## Formation energy, density and lattice parameter a of crystals of space group Pm-3n

The table covers 14 crystals of space group Pm-3n. Its columns give the formation energy, density and lattice parameter a, as calculated with r2SCAN in VASP 6.6.1. The mean atomic mass is not a calculated result. It follows from the chemical formula.

```
crystal  mean atomic mass (u)  formation energy (eV/atom)  density (g/cm³)   a (Å)
GaRe3                  157.09                       0.218            17.89  4.8859
Ga3Au                  101.53                       0.074             9.42  5.2321
TcW3                   162.13                       0.061            17.43  4.9829
Tl3Au                  202.53                       0.058            12.46  5.9989
Nb3Bi                  121.92                      −0.042            10.56  5.3531
Ta3Ge                  153.87                      −0.187            14.96  5.1508
Nb3Sn                   99.36                      −0.223             8.85  5.3026
Nb3Al                   76.43                      −0.228             7.30  5.1799
V3Sb                    68.65                      −0.273             7.71  4.9096
V3Ge                    56.36                      −0.383             7.03  4.7406
Ti3Ge                   54.06                      −0.440             5.62  5.0373
Nb3Pt                  118.45                      −0.465            11.40  5.1681
V3Si                    45.23                      −0.502             5.85  4.6827
Ti3Ir                   83.96                      −0.625             8.92  4.9998
```

Most crystals with a higher mean atomic mass also show a higher formation energy. Nb3Pt goes against this tendency when set beside Nb3Al. Its mean atomic mass is higher (118.45 u against 76.43 u). Its formation energy is lower (−0.465 eV/atom against −0.228 eV/atom). The comparison of Ta3Ge with Ga3Au also runs against the tendency. The mean atomic mass of Ta3Ge is 153.87 u, and that of Ga3Au is 101.53 u. The formation energy of Ta3Ge, however, is lower, at −0.187 eV/atom compared with 0.074 eV/atom.